11 crystals of space group Cc. Columns: band gap, density and mean nearest-neighbour distance. Values calculated with LDA, run in CP2K. The mean atomic mass needs no calculation and is given from the formula.

```
crystal   band gap (eV)  density (g/cm³)  mean atomic mass (u)  mean nearest-neighbour distance (Å)
Al3BP4            0.977            2.549                 26.96                               2.1519
Ca2MgN2           0.984            2.822                 26.49                               2.1958
SiC               0.000            3.159                 20.05                               1.7382
TiGeN2O           2.556            3.670                 32.90                               1.7780
SiGe              0.234            4.063                 50.36                               2.3468
GeSeS             1.609            4.305                 61.22                               2.2579
SiSn              0.178            4.785                 73.40                               2.4447
ScAlInN3          2.534            4.931                 38.13                               1.9543
Si3Sn3N8          1.871            5.043                 39.46                               1.7882
ZnSnSbP           0.354            5.489                 84.21                               2.4484
BiSbTe3           0.000            7.346                142.71                               2.9227
```

BiSbTe3 has the highest density in the table, 7.346 g/cm³. Al3BP4 has the lowest, 2.549 g/cm³. In most rows a higher density goes with a higher mean atomic mass. SiC vs Al3BP4: the density of SiC is higher (3.159 g/cm³ vs 2.549 g/cm³), its mean atomic mass lower (20.05 u vs 26.96 u). Contrary to the trend. Density of Al3BP4 is below that of SiC while its atoms are heavier. Explanation: more volume per atom, 17.56 Å³ for Al3BP4 and 10.54 Å³ for SiC. As is usual for LDA, volumes are slightly underestimated and densities correspondingly slightly overestimated.